Computed volume per atom and density, crystals of space group P4/mmm

The chgnet package was used with CHGNet 0.3.0 to calculate the volume per atom and density of the 7 crystals of space group P4/mmm tabulated below.

| crystal | volume per atom (Å³) | density (g/cm³) |
|---|---|---|
| ZrNbPb2O6 | 14.41 | 8.003 |
| V2BC | 9.40 | 5.508 |
| Ca2TiNbO6 | 12.64 | 4.164 |
| Ba2ZrTaO6 | 14.81 | 7.207 |
| NbW | 17.20 | 13.362 |
| TaWC2 | 10.90 | 14.801 |
| Mn2CoNi | 12.14 | 7.782 |

NbW has the largest volume per atom of all entries, at 17.20 Å³. At the other end is V2BC, with 9.40 Å³. The density of a crystal here gives little indication of its volume per atom.

To obtain the density, divide the mean atomic mass (in u) by the volume per atom (in Å³) and multiply by 1.6605, which gives the result in g/cm³. The mean volume per atom is 14.75 Å³ for the 3 crystals that contain niobium and 11.81 Å³ for those that do not.

The calculations say nothing about whether all of these crystals can be made. Some have only ever been proposed in theory.